Computed minimum direct gap and density in crystals of space group P-3m1

Calculations with PBE in SIESTA give the minimum direct gap and density of the 12 crystals of space group P-3m1 listed here.

```
crystal     minimum direct gap (eV)  density (g/cm³)
K3LiCr2O8                       2.9            2.764
CsK2ScV2O8                      3.2            3.510
La2S3                           2.1            4.611
Y2SeO2                          2.6            5.464
AlGa2InO6                       1.8            5.591
La2Se3                          1.8            5.598
YGa2InO6                        1.8            5.816
W2MoO9                          0.4            5.972
Sb2O3                           0.8            6.511
LaGa2N3                         0.2            6.975
Ga2InBiO6                       1.4            7.045
LuGa2InO6                       1.6            7.062
```

The minimum direct gap and the density broadly move in opposite directions: where the minimum direct gap is larger, the density is mostly lower. One counterexample is LuGa2InO6, whose minimum direct gap of 1.6 eV is larger than that of W2MoO9 (0.4 eV), although its density, 7.062 g/cm³, is higher than the 5.972 g/cm³ of W2MoO9. The minimum direct gap ranges from 0.2 eV for LaGa2N3 to 3.2 eV for CsK2ScV2O8.